We start from a table of 7 crystals that contain manganese. The columns give the net spin moment per atom and density of states near the Fermi level, which were obtained from rSCAN calculations run in GPAW. A relaxation with PBE provided the crystal structures for these calculations. The mean atomic mass needs no calculation of the electronic structure. The formula is enough to give it.

```
crystal,structure,net moment per atom (μB),DOS within 0.2 eV of the Fermi level (states/eV per atom),mean atomic mass (u)
MnFeNiPt,Pmmm,2.02,0.528,91.14
MnIr,P4/mmm,1.51,0.757,123.58
Mn3CuAu2Sn2,Amm2,1.45,0.539,107.47
MnNi3,Cu3Au type,1.38,0.488,57.75
Mn3FeSi4,R3,0.88,0.365,41.62
MnZn3,Cu3Au type,0.80,0.478,62.77
MnCoB2,Amm2,0.60,0.537,33.87
```

There is a clear tendency here: where the mean atomic mass is higher, the net spin moment per atom is usually larger too. An exception appears with MnIr and MnFeNiPt. Although MnIr has the higher mean atomic mass (123.58 u against 91.14 u), its net spin moment per atom of 1.51 μB is smaller than the 2.02 μB of MnFeNiPt. The largest net spin moment per atom in the table belongs to MnFeNiPt (2.02 μB). The smallest belongs to MnCoB2 (0.60 μB).